Results for mercury-doped crystals, distance to the site's neighbours, substitution energy and change in volume per atom

The table lists the distance to the site's neighbours, substitution energy and change in volume per atom of 12 mercury-doped crystals. All values were calculated with PET-MAD-S 1.6 in UPET 0.3.1.

```json
[
  {"crystal": "Al5GaPN5", "crystal structure": "P3m1", "defect": "Hg-doped, cell of 36 atoms", "mean distance to neighbours (Å)": 2.2660, "substitution energy (eV)": 5.5, "change in volume (%)": 3.084},
  {"crystal": "AlGa3PN3", "crystal structure": "P3m1", "defect": "Hg-doped, cell of 32 atoms", "mean distance to neighbours (Å)": 2.2667, "substitution energy (eV)": 2.9, "change in volume (%)": 2.401},
  {"crystal": "Al4AsP3", "crystal structure": "Amm2", "defect": "Hg-doped, −1.2% biaxial strain in the (001) plane, cell of 32 atoms", "mean distance to neighbours (Å)": 2.5141, "substitution energy (eV)": 2.1, "change in volume (%)": 0.946},
  {"crystal": "GaP", "crystal structure": "wurtzite", "defect": "Hg-doped, cell of 36 atoms", "mean distance to neighbours (Å)": 2.4820, "substitution energy (eV)": 1.8, "change in volume (%)": 1.230},
  {"crystal": "AlGaAsN", "crystal structure": "R3m", "defect": "Hg-doped, cell of 28 atoms", "mean distance to neighbours (Å)": 2.5144, "substitution energy (eV)": 1.6, "change in volume (%)": 2.534},
  {"crystal": "GaCuS2", "crystal structure": "R-3m", "defect": "Hg-doped, cell of 28 atoms", "mean distance to neighbours (Å)": 2.6988, "substitution energy (eV)": 1.4, "change in volume (%)": 1.937},
  {"crystal": "AlGa2InAs4", "crystal structure": "Pm", "defect": "Hg-doped, cell of 32 atoms", "mean distance to neighbours (Å)": 2.5965, "substitution energy (eV)": 1.4, "change in volume (%)": 1.051},
  {"crystal": "ZnBeSi2As4", "crystal structure": "I-4", "defect": "Hg-doped, cell of 32 atoms", "mean distance to neighbours (Å)": 2.5676, "substitution energy (eV)": 1.2, "change in volume (%)": 1.481},
  {"crystal": "AlGa5As2P4", "crystal structure": "P3m1", "defect": "Hg-doped, cell of 36 atoms", "mean distance to neighbours (Å)": 2.5233, "substitution energy (eV)": 1.1, "change in volume (%)": 1.115},
  {"crystal": "Ba3Zn2Au2P4", "crystal structure": "P-3m1", "defect": "Hg-doped, cell of 44 atoms", "mean distance to neighbours (Å)": 2.6765, "substitution energy (eV)": 0.9, "change in volume (%)": 0.732},
  {"crystal": "SrAlGeH", "crystal structure": "P3m1", "defect": "Hg-doped, cell of 72 atoms", "mean distance to neighbours (Å)": 2.0720, "substitution energy (eV)": 0.8, "change in volume (%)": 0.468},
  {"crystal": "In2Ag3Sn", "crystal structure": "P4/mmm", "defect": "Hg-doped, cell of 24 atoms", "mean distance to neighbours (Å)": 3.0661, "substitution energy (eV)": 0.2, "change in volume (%)": -0.248}
]
```

At the top of the range in substitution energy stands Hg-doped Al5GaPN5, with 5.5 eV. At the bottom stands Hg-doped In2Ag3Sn, with 0.2 eV. When the crystals are compared, a larger change in volume per atom is usually matched by a higher substitution energy.

One exception is Hg-doped ZnBeSi2As4 compared with Hg-doped Al4AsP3: Hg-doped ZnBeSi2As4 has the larger change in volume per atom of the two (1.481 % against 0.946 %), yet its substitution energy is lower (1.2 eV against 2.1 eV). Hg-doped GaCuS2 and Hg-doped GaP also go against the tendency. Hg-doped GaCuS2 has the larger change in volume per atom (1.937 % against 1.230 %). Yet its substitution energy is lower than that of Hg-doped GaP: 1.4 eV against 1.8 eV. If only the 3 crystals that contain nitrogen are taken, the mean substitution energy is 3.3 eV. For the others, the mean is 1.2 eV. Only neutral defects are treated here. Their energies assume that atoms are exchanged with the pure elements.